Table of mean nearest-neighbour distance, maximum zone-centre phonon frequency without LO shift and band gap for crystals of space group I-4

This table covers 9 crystals of space group I-4. Its columns give the mean nearest-neighbour distance, maximum zone-centre phonon frequency without LO shift and band gap. The numbers come from PBEsol calculations run in the unnamed code.

| crystal | mean nearest-neighbour distance (Å) | max. phonon at Γ, no LO shift (cm⁻¹) | band gap (eV) |
|---|---|---|---|
| ZnCu2GeTe4 | 2.56 | 211.3 | 0.0 |
| MgAg2GeSe4 | 2.47 | 274.4 | 0.4 |
| GaInCu2S4 | 2.30 | 339.4 | 0.4 |
| AlGaCu2Se4 | 2.39 | 342.2 | 0.5 |
| K2GaInS4 | 2.51 | 357.2 | 2.2 |
| ZnAu2SiSe4 | 2.40 | 368.9 | 0.0 |
| NbAsS4 | 2.30 | 390.7 | 0.3 |
| MgGa2GeN4 | 1.92 | 694.9 | 1.9 |
| SiGeO4 | 1.65 | 991.9 | 4.7 |

The mean nearest-neighbour distance is largest for ZnCu2GeTe4. Its value is 2.56 Å. The mean nearest-neighbour distance is smallest for SiGeO4. Its value is 1.65 Å. There is a tendency in the table. Crystals with a higher maximum zone-centre phonon frequency without LO shift generally show a smaller mean nearest-neighbour distance. It holds for most crystals, but not necessarily for all. Here is one exception. The maximum zone-centre phonon frequency without LO shift of ZnAu2SiSe4 is 368.9 cm⁻¹, and that of GaInCu2S4 is 339.4 cm⁻¹. So ZnAu2SiSe4 has the higher maximum zone-centre phonon frequency without LO shift. But the mean nearest-neighbour distance of ZnAu2SiSe4 is larger: 2.40 Å, compared with 2.30 Å for GaInCu2S4.